I ran 18 crystals of space group P-4m2 through VASP at the PBE level. The table gives their density, net spin moment per atom and volume per atom. The mean atomic mass follows from the formula alone. The calculations don't give it.

```
crystal     mean atomic mass (u)  density (g/cm³)  net moment per atom (μB)  volume per atom (Å³)
FeNi3PdPt3                 115.4           14.208                     0.797                 13.49
VFeNi3Pt3                  108.5           13.691                     0.695                 13.16
Co3Ni3Ru2                   69.4            9.779                     1.111                 11.78
MnCoCu3Pd3                  78.0            9.529                     0.819                 13.59
LiNd2AgBi4                 154.9            9.189                     0.828                 27.99
TiNb2Co8Mo                  66.8            8.933                     0.334                 12.41
HfMo2SnO8                   51.4            8.007                     0.332                 10.66
TaVO4                       49.3            8.006                     0.333                 10.23
Hf2TiNbO8                   52.1            7.986                     0.032                 10.84
La2FeMoGe2                  95.8            7.242                     0.299                 21.97
La2MnCoSn2                 104.9            6.922                     0.773                 25.15
VGeSnC                      63.6            5.689                     0.252                 18.56
ZnCuO2                      40.2            5.517                     0.216                 12.11
Na2CoNiAs2                  52.2            4.786                     0.284                 18.13
RbMnCuN2                    46.4            4.604                     0.600                 16.73
RbAlCuN2                    40.8            3.926                     0.138                 17.26
Ti3VO8                      26.9            3.877                     0.081                 11.51
TiAlAs2                     56.2            3.842                     0.236                 24.28
```

If you sort by net spin moment per atom, the density mostly rises along with it. A larger net spin moment per atom tends to mean a higher density. RbMnCuN2 and Hf2TiNbO8 go against this. RbMnCuN2 has the larger net spin moment per atom of the two (0.600 μB against 0.032 μB), but its density is lower: 4.604 g/cm³ against 7.986 g/cm³. Likewise for La2MnCoSn2 and HfMo2SnO8. For La2MnCoSn2 the net spin moment per atom is 0.773 μB, for HfMo2SnO8 it is 0.332 μB. So La2MnCoSn2 has the larger net spin moment per atom. But the density of La2MnCoSn2 (6.922 g/cm³) is lower than that of HfMo2SnO8 (8.007 g/cm³). I split the table. The 3 crystals that contain iron average 11.714 g/cm³ in density. The remaining ones average 6.706 g/cm³.